### Calculated values: mean nearest-neighbour distance and formation energy of crystals that contain indium

Each of the 11 crystals that contain indium below is given with its mean nearest-neighbour distance and formation energy. These were calculated with r2SCAN in VASP.

| crystal | structure | mean nearest-neighbour distance (Å) | formation energy (eV/atom) |
|---|---|---|---|
| AlInSbP | Cm | 2.534 | -0.303 |
| Al3InN4 | Pmmm | 2.047 | -0.939 |
| In4SbAs3 | Cm | 2.669 | -0.341 |
| GaInTe2 | P4/mmm | 3.033 | -0.291 |
| In4AsP3 | Pmm2 | 2.567 | -0.372 |
| GaIn2Te3 | C2/m | 3.030 | -0.327 |
| In3Cu | P6_3/mmc | 2.822 | 0.155 |
| NbInO4 | I-4m2 | 2.007 | -2.468 |
| AlGa2InSb4 | R3m | 2.680 | -0.223 |
| InAg2Sn | P4/mmm | 3.096 | 0.091 |
| Cs2InAgCl6 | Fm-3m | 2.792 | -1.669 |

The formation energy and the mean nearest-neighbour distance tend to go together. A higher formation energy usually comes with a larger mean nearest-neighbour distance. This does not hold for AlInSbP and Cs2InAgCl6. AlInSbP has the higher formation energy of the two, -0.303 eV/atom against -1.669 eV/atom. Its mean nearest-neighbour distance of 2.534 Å is smaller than the 2.792 Å of Cs2InAgCl6. The formation energy ranges from -2.468 eV/atom for NbInO4 to 0.155 eV/atom for In3Cu.

Not all of these crystals may be possible to make. The calculations do not show this. Some are known only on paper.